The following table contains calculated values: the change in volume per atom, density of states near the Fermi level and distance to the site's neighbours of 14 point defects in crystals that contain molybdenum, obtained with r2SCAN in the unnamed code.

| crystal | crystal structure | defect | change in volume (%) | DOS within 0.4 eV of the Fermi level (states/eV per atom) | mean distance to neighbours (Å) |
|---|---|---|---|---|---|
| V2W2MoC3N2 | Cm | 16.7% S | 4.315 | 0.2 | 2.2763 |
| Mo3B2 | P4/mbm | Ga-doped, cell of 30 atoms | 2.820 | 0.5 | 2.1365 |
| WMoC2 | Pmm2 | 25% Nb | 1.388 | 0.3 | 2.2387 |
| Al6CuIrMo | I4mm | Au-doped, cell of 36 atoms | 1.187 | 0.4 | 2.6103 |
| TaMoCN | P3m1 | 25% O | 0.762 | 0.4 | 2.3036 |
| Mo3P2C | R32 | O-doped, cell of 24 atoms | 0.513 | 0.5 | 2.3871 |
| Ta3WMo2 | Amm2 | 12.5% Ag | 0.391 | 0.7 | 2.9786 |
| ZrMoN2 | P-6m2 | C-doped, cell of 36 atoms | 0.143 | 0.4 | 2.2764 |
| Mo3Ge | Pm-3n | W-doped, cell of 32 atoms | 0.078 | 0.5 | 2.8674 |
| Hf2WMoO10 | Cm | Nb-doped, cell of 28 atoms | -0.485 | 0.1 | 2.0112 |
| HfMoC2 | P-3m1 | Nb-doped, cell of 36 atoms | -0.622 | 0.4 | 2.2987 |
| Ir3Mo | P6_3/mmc | Ni-doped, cell of 24 atoms | -0.838 | 0.6 | 2.7062 |
| Mo3Sn | Pm-3n | Al-doped, cell of 32 atoms | -1.021 | 0.5 | 2.7819 |
| Mo5Si3 | I4/mcm | C-doped, cell of 32 atoms | -1.648 | 0.6 | 2.4810 |

Of the crystals listed, Ta3WMo2 with 12.5% Ag has the largest distance to the site's neighbours, 2.9786 Å, and Nb-doped Hf2WMoO10 the smallest, 2.0112 Å. On the whole, the crystals with the higher density of states near the Fermi level are also those with the larger distance to the site's neighbours. An exception is Ga-doped Mo3B2. Its density of states near the Fermi level of 0.5 states/eV per atom exceeds the 0.4 states/eV per atom of Au-doped Al6CuIrMo, but its distance to the site's neighbours, 2.1365 Å, is smaller than that of Au-doped Al6CuIrMo, 2.6103 Å. Likewise, C-doped Mo5Si3 has a higher density of states near the Fermi level than W-doped Mo3Ge, 0.6 states/eV per atom as opposed to 0.5 states/eV per atom, but its distance to the site's neighbours of 2.4810 Å is smaller than that of W-doped Mo3Ge, which is 2.8674 Å.